Table of mean nearest-neighbour distance, layer spacing and minimum direct gap for sheets that contain sulfur

The table lists 14 sheets that contain sulfur. For each, it gives the mean nearest-neighbour distance, layer spacing and minimum direct gap. All values were calculated with optB88-vdW in CP2K.

| crystal | form | mean nearest-neighbour distance (Å) | layer spacing (Å) | minimum direct gap (eV) |
|---|---|---|---|---|
| Sb2S3 | 2 layers | 2.764 | 9.18 | 0.543 |
| HfPtSe2S2 | 2 layers | 2.496 | 6.00 | 0.570 |
| ZrHfSe2S2 | 2 layers | 2.598 | 6.06 | 0.717 |
| HfSeS | 3 layers | 2.587 | 6.07 | 0.809 |
| PtSeS | 3 layers | 2.473 | 5.31 | 0.965 |
| ZrHfS4 | 2 layers | 2.554 | 5.83 | 1.134 |
| InS | parallel, S over S | 2.562 | 8.77 | 1.291 |
| W2SeS3 | 2 layers | 2.443 | 6.35 | 1.390 |
| Ge2SeS | 2 layers | 2.515 | 5.50 | 1.454 |
| SnS2 | 4 layers | 2.627 | 5.79 | 1.499 |
| ZrS2 | turned 180°, S over a deeper S | 2.578 | 5.90 | 1.645 |
| WS2 | 2 layers | 2.427 | 6.28 | 1.790 |
| HfS2 | 2 layers | 2.540 | 5.79 | 2.053 |
| Al2SeS | 3 layers | 2.402 | 8.06 | 2.471 |

The top value of the layer spacing belongs to Sb2S3: 9.18 Å. The bottom value belongs to PtSeS: 5.31 Å. Compare the layer spacing with the minimum direct gap. No clear pattern appears. HfPtSe2S2 and ZrS2 are close in layer spacing, with 6.00 Å and 5.90 Å. They differ clearly in minimum direct gap. The values are 0.570 eV and 1.645 eV.